### Table of elastic constant C44, Debye temperature and minimum direct gap for crystals that contain nickel

Using PBE as implemented in Quantum ESPRESSO, the elastic constant C44, Debye temperature and minimum direct gap of 6 crystals that contain nickel were calculated. The results are shown below.

```
crystal     structure  C44 (GPa)  elastic Debye temperature (K)  minimum direct gap (eV)
YNiBi    half-Heusler       41.7                            277                     0.40
ZrNiGe   half-Heusler       79.7                            425                     1.03
HfNiPb   half-Heusler       60.4                            280                     1.14
TiNiSi   half-Heusler      103.1                            577                     1.31
TiNiGe   half-Heusler       93.1                            477                     1.38
Na2NiF6         Fm-3m       13.3                            288                     1.60
```

In general, the elastic constant C44 tends to be higher where the Debye temperature is higher, though not in every case. For Na2NiF6 (Debye temperature 288 K, elastic constant C44 13.3 GPa) and YNiBi (Debye temperature 277 K, elastic constant C44 41.7 GPa), the tendency fails: the higher Debye temperature belongs to Na2NiF6, yet its elastic constant C44 is lower. Of all entries, Na2NiF6 has the lowest elastic constant C44 at 13.3 GPa, and TiNiSi the highest at 103.1 GPa.